This entry collects 8 crystals that contain tantalum. For each one, the mean nearest-neighbour distance and formation energy were calculated with PET-MAD-S 1.6, and the runs were done in UPET.

| crystal | structure | mean nearest-neighbour distance (Å) | formation energy (eV/atom) |
|---|---|---|---|
| TaNbAl6 | P-6m2 | 2.736 | −0.24 |
| TaCu5 | P6_322 | 2.558 | 0.16 |
| TaNb3P4 | C2 | 2.537 | −1.08 |
| TaIrSi2 | Pmn2_1 | 2.533 | −0.41 |
| LiTa2AgS6 | Cmmm | 2.489 | −0.81 |
| Ta2S5 | C2/m | 2.291 | −0.82 |
| TaV2N3 | P-6m2 | 2.106 | −1.34 |
| Ta5NbN6 | P-62m | 2.083 | −1.31 |

At 2.736 Å, TaNbAl6 tops the table in mean nearest-neighbour distance, while Ta5NbN6 sits at the bottom with 2.083 Å. There is a general tendency for a higher formation energy to go with a larger mean nearest-neighbour distance. Do not expect it to hold for every pair. LiTa2AgS6 runs against this trend. Its formation energy is higher than that of TaNb3P4 (−0.81 eV/atom against −1.08 eV/atom), yet its mean nearest-neighbour distance is smaller (2.489 Å against 2.537 Å).